# Calculated elastic constant C13 and c-axis phonon-limited resistivity at 300 K for crystals that contain nickel

Below, the elastic constant C13 and c-axis phonon-limited resistivity at 300 K are listed for 16 crystals that contain nickel. These values were obtained from calculations with PBEsol in the unnamed plane-wave code.

| crystal | C13 (GPa) | c-axis phonon-limited resistivity at 300 K (μΩ cm) |
|---|---|---|
| AlNiCu (P3m1) | 97.02 | 6.22 |
| Al3NiCu2 (P-3m1) | 73.67 | 7.58 |
| Al3NiAg (P3m1) | 67.90 | 7.88 |
| In4NiAg (P4/mmm) | 60.24 | 8.76 |
| InNiCu2 (P4/mmm) | 122.84 | 9.44 |
| Nb2Al3Ni (P6_3/mmc) | 106.00 | 9.49 |
| Al3CoNiRu (P4mm) | 127.20 | 10.93 |
| Ni2Pd2SiGe (P4mm) | 147.39 | 11.29 |
| TaNi3 (I4/mmm) | 186.74 | 12.40 |
| NiRu5 (P-6m2) | 181.26 | 13.57 |
| Al3Ni2Ru (P4/mmm) | 124.87 | 14.40 |
| NiSe (NiAs type) | 100.62 | 19.05 |
| NiW (P4/mmm) | 223.20 | 20.84 |
| NiS (NiAs type) | 116.76 | 28.34 |
| ZrNi6Si4 (P-6m2) | 147.29 | 30.15 |
| NiIrGe (P4/nmm) | 202.13 | 62.55 |

Where the elastic constant C13 is higher, the c-axis phonon-limited resistivity at 300 K is mostly higher too. This does not hold for Al3CoNiRu and NiSe. The elastic constant C13 of Al3CoNiRu is higher (127.20 GPa against 100.62 GPa), but its c-axis phonon-limited resistivity at 300 K is lower, at 10.93 μΩ cm against 19.05 μΩ cm. Of all crystals listed, NiW has the highest elastic constant C13, at 223.20 GPa, and In4NiAg the lowest, at 60.24 GPa.